## Calculated band gap, lattice parameter a and lattice parameter b of crystals of space group P2_1

The band gap, lattice parameter a and lattice parameter b reported here for 8 crystals of space group P2_1 are calculated values. I obtained them with r2SCAN+rVV10, as implemented in the unnamed plane-wave code, and list them in the table.

| crystal | band gap (eV) | a (Å) | b (Å) |
|---|---|---|---|
| YTaO4 | 3.58 | 5.1344 | 5.18 |
| Ni2SiGe | 0.00 | 4.5719 | 4.51 |
| Pd2SiGe | 0.00 | 4.9005 | 4.64 |
| Co2SiGe | 0.00 | 4.4663 | 4.47 |
| NiRuGe2 | 0.00 | 4.6970 | 4.77 |
| YNbO4 | 3.03 | 5.1718 | 5.19 |
| GeSnF4 | 3.98 | 5.2053 | 4.59 |
| Ru2SiGe | 0.21 | 4.7593 | 4.77 |

The lattice parameter a and the band gap broadly go together in this table. A larger lattice parameter a usually comes with a larger band gap. The trend breaks down for Pd2SiGe relative to Ru2SiGe. Its lattice parameter a is larger, at 4.9005 Å against 4.7593 Å, but its band gap is smaller, at 0.00 eV against 0.21 eV.